Maximum atomic spin moment and maximum gap near the Fermi level across a set of point defects in crystals that contain aluminium

The table covers 6 point defects in crystals that contain aluminium. For each one it lists the maximum atomic spin moment and maximum gap near the Fermi level, as calculated in SIESTA with vdW-DF-C09. Before these calculations, the structures had been relaxed with PBE, which is not the method used for the values here.

```json
[
  {"crystal": "La2AlGaO6", "crystal structure": "R-3", "defect": "Hg-doped, cell of 40 atoms", "max. spin moment of an atom (μB)": 0.162, "max. gap near the Fermi level (eV)": 3.490},
  {"crystal": "ScAl2InO6", "crystal structure": "R3", "defect": "W-doped, cell of 40 atoms", "max. spin moment of an atom (μB)": 2.152, "max. gap near the Fermi level (eV)": 3.123},
  {"crystal": "AlBN2", "crystal structure": "P3m1", "defect": "Pb-doped, cell of 36 atoms", "max. spin moment of an atom (μB)": 0.321, "max. gap near the Fermi level (eV)": 2.054},
  {"crystal": "VAl3O6", "crystal structure": "R3", "defect": "Cd-doped, cell of 40 atoms", "max. spin moment of an atom (μB)": 1.516, "max. gap near the Fermi level (eV)": 1.863},
  {"crystal": "AlGaIn2O6", "crystal structure": "R3", "defect": "Hg-doped, cell of 40 atoms", "max. spin moment of an atom (μB)": 0.137, "max. gap near the Fermi level (eV)": 1.053},
  {"crystal": "AlBSbAs", "crystal structure": "R3m", "defect": "H interstitial, cell of 29 atoms", "max. spin moment of an atom (μB)": 0.407, "max. gap near the Fermi level (eV)": 0.205}
]
```

Of all the crystals listed, Hg-doped La2AlGaO6 has the largest maximum gap near the Fermi level (3.490 eV) and the H interstitial in AlBSbAs the smallest (0.205 eV). In this table there is no clear relation between maximum gap near the Fermi level and maximum atomic spin moment.